## Table of mean nearest-neighbour distance, Young's modulus and elastic constant C33 for crystals of space group P4/mmm

This table gives mean nearest-neighbour distance, Young's modulus and elastic constant C33 for 6 crystals of space group P4/mmm. Calculations done in VASP 6.6.1 at the r2SCAN level.

```
crystal  mean nearest-neighbour distance (Å)  Young's modulus (GPa)  C33 (GPa)
LaIn2Sn                               3.3172                   70.8       83.5
MnPt                                  2.7074                  212.8      239.4
ZrAlC2                                2.2215                  274.3      314.9
HfTaGe2                               2.6495                  180.7      345.8
Sc5InN6                               2.2437                  363.0      357.4
TaNbSi2                               2.5655                  191.5      383.8
```

Largest value of mean nearest-neighbour distance is for LaIn2Sn (3.3172 Å). Smallest is for ZrAlC2 (2.2215 Å). Crystals with a larger mean nearest-neighbour distance mostly have a lower Young's modulus. Not without exceptions. MnPt is an exception with respect to HfTaGe2. Its mean nearest-neighbour distance is larger (2.7074 Å against 2.6495 Å), but its Young's modulus is higher (212.8 GPa against 180.7 GPa).